Drude plasma energy and volume per atom of crystals of space group P4/mmm that contain molybdenum

The table lists the Drude plasma energy and volume per atom of 12 crystals of space group P4/mmm that contain molybdenum, calculated with r2SCAN in the unnamed code.

```
crystal,Drude plasma energy (eV),volume per atom (Å³)
NbMoSi4,3.70,13.97
InMo3,3.72,17.01
Ti3Rh2Mo,3.75,15.04
Ti3Ni2Mo,4.39,14.17
AlCo2Mo,4.88,11.94
AlCu2Mo3,4.95,14.08
HfMoSi4,4.97,14.58
AlRh2Mo,5.25,13.85
Ru3MoSi2,5.73,13.05
TaW2Mo3,7.00,16.05
V3Mo,7.28,13.80
TaMo3,7.46,16.15
```

Looking at the Drude plasma energy column, the highest value belongs to TaMo3 (7.46 eV) and the lowest to NbMoSi4 (3.70 eV). No clear connection between Drude plasma energy and volume per atom appears among the crystals listed. Take AlCo2Mo (Drude plasma energy 4.88 eV, volume per atom 11.94 Å³) and HfMoSi4 (Drude plasma energy 4.97 eV, volume per atom 14.58 Å³): nearly the same Drude plasma energy, but clearly different volume per atom.